What follows is a set of 12 crystals that contain indium, with the Poisson's ratio, volume per atom and longitudinal speed of sound of each worked out by calculation with PET-OMat-S in UPET.

| crystal | structure | Poisson's ratio | volume per atom (Å³) | longitudinal speed of sound (km/s) |
|---|---|---|---|---|
| ScInN2 | P4/nmm | 0.246 | 12.30 | 7.125 |
| ScAl2In3N6 | P2/m | 0.258 | 11.36 | 7.080 |
| InAlN2 | P-4m2 | 0.276 | 13.12 | 6.948 |
| Al2In2SbAs3 | Fmm2 | 0.268 | 27.95 | 4.400 |
| In4SbAsP2 | Pm | 0.272 | 29.68 | 4.012 |
| MnInGe | P4/nmm | 0.213 | 17.81 | 3.863 |
| In3NiCu | P3m1 | 0.316 | 18.94 | 3.787 |
| AlIn3BiAs3 | Amm2 | 0.292 | 30.40 | 3.652 |
| In2CoAu | Cmmm | 0.341 | 20.44 | 3.594 |
| AlIn3Pt2 | Cmmm | 0.367 | 21.35 | 3.584 |
| InAgSe2 | P3m1 | 0.371 | 29.29 | 3.254 |
| In2AuSb3 | Imm2 | 0.451 | 34.29 | 2.671 |

For Poisson's ratio, In2AuSb3 sits at the upper end of the table with 0.451 and MnInGe at the lower end with 0.213. A higher Poisson's ratio tends to go with a lower longitudinal speed of sound in this table.

The comparison of InAlN2 with MnInGe goes against the trend. With 0.276 to 0.213, InAlN2 has the higher Poisson's ratio, but with 6.948 km/s to 3.863 km/s, its longitudinal speed of sound is the higher of the two. InAlN2 (0.276) and In4SbAsP2 (0.272) are a near match in Poisson's ratio. In longitudinal speed of sound, however, they stand well apart, at 6.948 km/s and 4.012 km/s.